I calculated the minimum direct gap, ionisation energy and electron affinity of 10 films with (010) faces with PW91, using Quantum ESPRESSO, and the values are collected in the table below. The structures themselves come from an earlier relaxation with PBEsol.

| crystal | crystal structure | film | minimum direct gap (eV) | ionisation energy (eV) | electron affinity (eV) |
|---|---|---|---|---|---|
| HfSnO4(010) | – | 7 Å, O at the surface | 2.36 | 7.75 | 5.420 |
| Hf3Sn3Se4O8(010) | – | 7 Å, Se at the surface | 0.96 | 5.80 | 5.222 |
| RbHfAgTe3(010) | P2_1/m | 12.5 Å | 0.99 | 4.71 | 3.716 |
| RbC2N3(010) | Pbcm | 9.8 Å | 4.47 | 6.23 | 1.764 |
| AlBN2(010) | Pmc2_1 | 15.0 Å | 2.13 | 5.26 | 3.213 |
| Ta2O5(010) | Cmmm | 13.0 Å | 2.02 | 5.65 | 4.650 |
| ZrSiN2F2(010) | – | 7 Å, F at the surface | 2.75 | 5.97 | 3.219 |
| Zr3Si3Br2N6F4(010) | – | 7 Å, Br at the surface | 2.87 | 5.83 | 3.024 |
| Zr3Si3N6Cl2F4(010) | – | 7 Å, Cl at the surface | 2.85 | 5.93 | 3.156 |
| Zr3Si3H2N6F4(010) | – | 7 Å, H at the surface | 2.59 | 5.61 | 3.109 |

Of all the crystals here, RbC2N3(010) has the largest minimum direct gap, 4.47 eV, and Hf3Sn3Se4O8(010) the smallest minimum direct gap, 0.96 eV. I see a general trend: a larger electron affinity usually comes with a smaller minimum direct gap. An exception I noticed is HfSnO4(010): its electron affinity of 5.420 eV is above the 3.716 eV of RbHfAgTe3(010), but its minimum direct gap, 2.36 eV, is larger than the 0.99 eV I get for RbHfAgTe3(010). For the 3 crystals that contain hafnium I get a mean minimum direct gap of 1.44 eV, against 2.81 eV for all the others.